Formation energy, maximum zone-centre phonon frequency without LO shift and mean nearest-neighbour distance computed for crystals of space group P3m1

Calculated values of formation energy, maximum zone-centre phonon frequency without LO shift and mean nearest-neighbour distance for 15 crystals of space group P3m1 follow. Method: PET-MAD-S 1.6+D3(BJ), program: UPET.

\begin{tabular}{lrrr}
\hline
crystal & formation energy (eV/atom) & max. phonon at Γ, no LO shift (cm⁻¹) & mean nearest-neighbour distance (Å) \\
\hline
CaZnSeS & -1.4333 & 353.45 & 2.49 \\
Si3GeC4 & -0.1758 & 895.97 & 1.89 \\
Si3SnC4 & 0.0471 & 925.57 & 1.90 \\
In4Se3S & -0.6882 & 273.08 & 2.61 \\
HfSeS & -1.7216 & 302.21 & 2.58 \\
YAlInN3 & -1.0503 & 673.40 & 2.23 \\
ZrPI & -1.1095 & 305.67 & 2.70 \\
ZnCdAsI & -0.4396 & 256.34 & 2.58 \\
AlCuTe2 & -0.3197 & 380.49 & 2.56 \\
MgPbSe2 & -0.9054 & 280.70 & 2.66 \\
Mg2BrCl3 & -2.1406 & 385.13 & 2.53 \\
TiSnSe4 & -0.8392 & 298.46 & 2.63 \\
Ga3InSb4 & -0.1857 & 222.39 & 2.66 \\
Ga4Te2SeS & -0.5514 & 308.49 & 2.48 \\
MgBeHgS3 & -0.9739 & 637.84 & 2.29 \\
\hline
\end{tabular}

Mean nearest-neighbour distance and formation energy look unrelated across these entries. The mean nearest-neighbour distance barely differs between CaZnSeS (2.49 Å) and Ga4Te2SeS (2.48 Å). The formation energy does: -1.4333 eV/atom against -0.5514 eV/atom. Averaged over the 3 crystals that contain magnesium, the formation energy is -1.3400 eV/atom. The remaining entries average -0.7056 eV/atom. The formation energy ranges from -2.1406 eV/atom for Mg2BrCl3 to 0.0471 eV/atom for Si3SnC4.

Some of these crystals exist only on paper, and calculations of this kind do not show which of them can be made.